Table of density of states near the Fermi level and Fermi velocity for crystals that contain copper

Using CP2K 2026.2 at the LDA level, we calculated the density of states near the Fermi level and Fermi velocity of 16 crystals that contain copper. The results are tabulated below. The crystal structures were relaxed beforehand with PBE. The mean atomic mass in the table is not a calculated result but follows directly from the chemical formula.

```
crystal	structure	DOS within 0.2 eV of the Fermi level (states/eV per atom)	mean atomic mass (u)	mean Fermi velocity (×10⁵ m/s)
CoNiCuMo	I-4m2	0.804	69	2.8
AlNiCu	half-Heusler	0.498	50	6.9
MgCuSn	half-Heusler	0.334	69	10.3
AlCu2Mo	P4/mmm	0.302	63	6.3
ZnCuIN	R3m	0.849	67	2.7
ZnCu	CsCl type	0.248	64	13.1
Cu2BiSb	P-6m2	0.419	114	8.2
TiCu	P4/nmm	0.620	56	3.8
TiAlNiCu	P4mm	0.926	49	3.3
Fe2NiCu	P4/mmm	0.768	58	3.8
La2CuSi	P4/mmm	0.767	92	3.4
Al2Cu	Immm	0.350	39	10.8
MnCd2Cu	P4/mmm	0.573	86	5.2
CuAgO2	C2/m	0.383	51	2.1
In2Cu	C2/m	0.355	98	10.8
ScCu3	I4/mmm	0.484	59	4.9
```

As a rule, though not in every case, the density of states near the Fermi level is lower where the Fermi velocity is higher. Compare Fe2NiCu with CuAgO2: the former has the higher Fermi velocity, at 3.8 ×10⁵ m/s against 2.1 ×10⁵ m/s, but its density of states near the Fermi level of 0.768 states/eV per atom is higher than the 0.383 states/eV per atom of CuAgO2.